Calculations with SevenNet-0 in SevenNet provide the volume per atom, density and formation energy of the 10 crystals that contain sulfur compiled below.

\begin{tabular}{lrrrr}
\hline
crystal & structure & volume per atom (Å³) & density (g/cm³) & formation energy (eV/atom) \\
\hline
Sn3Pb3Te5S & Pmmm & 32.9 & 6.924 & -0.369 \\
Cd4Se3S & Pm & 29.0 & 5.144 & -0.630 \\
BaAg2S2 & P-3m1 & 24.7 & 5.611 & -0.896 \\
MgZn3S4 & P3m1 & 20.9 & 3.459 & -0.954 \\
TaNb3S8 & P2/m & 20.9 & 4.746 & -0.835 \\
SrAgSF & P4/nmm & 19.4 & 5.278 & -2.020 \\
GaMo4S8 & F-43m & 18.2 & 4.973 & -0.817 \\
BaSO4 & Cmcm & 17.6 & 3.660 & -2.274 \\
Cr2CuS4 & spinel & 17.1 & 4.107 & -0.667 \\
CaSO4 & Cmcm & 13.2 & 2.853 & -2.243 \\
\hline
\end{tabular}

The data show a tendency for the volume per atom to be larger in crystals whose density is higher. GaMo4S8 and MgZn3S4 run counter to this trend. The density is 4.973 g/cm³ for GaMo4S8 and 3.459 g/cm³ for MgZn3S4, whereas the volume per atom is 18.2 Å³ and 20.9 Å³, so that the volume per atom of GaMo4S8 is smaller despite its higher density. Dividing the mean atomic mass in u by the volume per atom in Å³ and multiplying by 1.6605 gives the density in g/cm³. With 32.9 Å³, Sn3Pb3Te5S shows the largest volume per atom of the crystals listed, whereas CaSO4 shows the smallest volume per atom, 13.2 Å³.